Each row is one of 13 point defects in crystals that contain rhodium, and the columns give its density of states near the Fermi level and defect formation energy as calculated with r2SCAN using VASP.

```
crystal	crystal structure	defect	DOS within 0.4 eV of the Fermi level (states/eV per atom)	defect formation energy (eV)
Pd2Rh	CdI2 type	Pd vacancy, cell of 26 atoms	1.60	1.23
PtRh	R-3m	Rh-on-Pt antisite, cell of 32 atoms	1.51	-0.09
Pt5Rh3	I4/mmm	Pt vacancy (next to 6 Pt and 6 Rh), cell of 31 atoms	1.48	1.10
Zr2Rh	I4/mcm	Zr-on-Rh antisite, cell of 24 atoms	1.17	3.98
CaRh2	cubic Laves	Rh-on-Ca antisite, cell of 24 atoms	0.98	3.34
AlRh3	P6_3/mmc	Al-on-Rh antisite, cell of 24 atoms	0.84	0.73
HfRh3	Cu3Au type	Hf-on-Rh antisite, cell of 32 atoms	0.77	-1.13
ThGaRh	P-62m	Th-on-Rh antisite (next to 6 Ga and 3 Th), cell of 27 atoms	0.60	4.17
RhO2	P4_2/mnm	H interstitial, cell of 25 atoms	0.53	-0.78
Rh2Bi	antifluorite	Rh vacancy, cell of 23 atoms	0.49	0.06
CuRh2Se4	spinel	Rh-on-Cu antisite, cell of 28 atoms	0.47	0.22
RhGe	P2_13	Ge-on-Rh antisite, cell of 32 atoms	0.36	4.64
LiRh2Si2	P4/mbm	Li-on-Si antisite, cell of 30 atoms	0.23	-0.22
```

There is no clear tendency between defect formation energy and density of states near the Fermi level among these crystals. The defect formation energy ranges from -1.13 eV for the Hf-on-Rh antisite in HfRh3 up to 4.64 eV for the Ge-on-Rh antisite in RhGe.